**Crystals of space group P3m1: minimum direct gap and lattice parameter a**

Listed below are the minimum direct gap and lattice parameter a of 10 crystals of space group P3m1. The numbers come from calculations with LDA as the method and ABINIT as the code. The mean atomic mass is given for reference and is obtained from the formula alone.

```
crystal,mean atomic mass (u),minimum direct gap (eV),a (Å)
In3AsP2,80,0.17,4.1635
Mg2HgS3,58,1.02,4.0220
Al3AsP2,36,2.40,3.8833
Ga3AsP2,58,1.27,3.8597
SnSeS,77,1.02,3.7199
HfSeS,97,1.43,3.6052
Ga2InN3,49,0.65,3.2569
B3AsP2,28,2.64,3.2315
Mg3ZnO4,25,2.23,3.2071
Al3BN4,18,4.73,2.9627
```

No crystal here exceeds In3AsP2 in lattice parameter a, which reaches 4.1635 Å, and none falls below Al3BN4, which comes to 2.9627 Å. As a rule, where the mean atomic mass is higher, the lattice parameter a is larger too. The mean atomic mass of HfSeS is higher than that of Mg2HgS3, 97 u compared with 58 u, and still its lattice parameter a is smaller: 3.6052 Å for HfSeS, 4.0220 Å for Mg2HgS3. For B3AsP2 3.2315 Å, Al3AsP2 3.8833 Å, Ga3AsP2 3.8597 Å, In3AsP2 4.1635 Å, with a single element moving down its group, the lattice parameter a follows no monotonic course.